Table of net spin moment per atom and degree of spin polarisation near the Fermi level for crystals of space group R3

For 11 crystals of space group R3 I give here the net spin moment per atom and degree of spin polarisation near the Fermi level. The values come from my own calculations with LAK, run in VASP. The structures used here had been relaxed beforehand with PBEsol, not with the method of the calculations themselves. The mean atomic mass in the table is not a result of the calculations. It follows directly from the formula.

| crystal | net moment per atom (μB) | degree of spin polarisation (%) | mean atomic mass (u) |
|---|---|---|---|
| Ti2CoNiO6 | 0.50 | 100.00 | 31 |
| ScFe2BiO6 | 0.60 | 100.00 | 46 |
| MnAlBi2O6 | 0.40 | 100.00 | 60 |
| NbCr2AlTe6 | 0.38 | 75.89 | 99 |
| Co3Ni3Pd | 1.17 | 71.82 | 66 |
| Cr2InCuSe6 | 0.43 | 59.95 | 76 |
| Co3PdPt3 | 1.07 | 55.85 | 124 |
| Cr2AlCuSe6 | 0.45 | 48.02 | 67 |
| MnFeBi2O6 | 0.77 | 24.46 | 62 |
| MnCr3Si4 | 0.79 | 8.40 | 40 |
| Co3RuSi4 | 0.37 | 3.76 | 49 |

- Between degree of spin polarisation near the Fermi level and net spin moment per atom there is no evident link in these data.
- Among the crystals that contain aluminium, 3 in all, the net spin moment per atom averages 0.41 μB. The remaining crystals average 0.71 μB.
- The largest net spin moment per atom in the table belongs to Co3Ni3Pd (1.17 μB), the smallest to Co3RuSi4 (0.37 μB).

I cannot tell from these calculations whether every one of these crystals can be made. Some are known only on paper.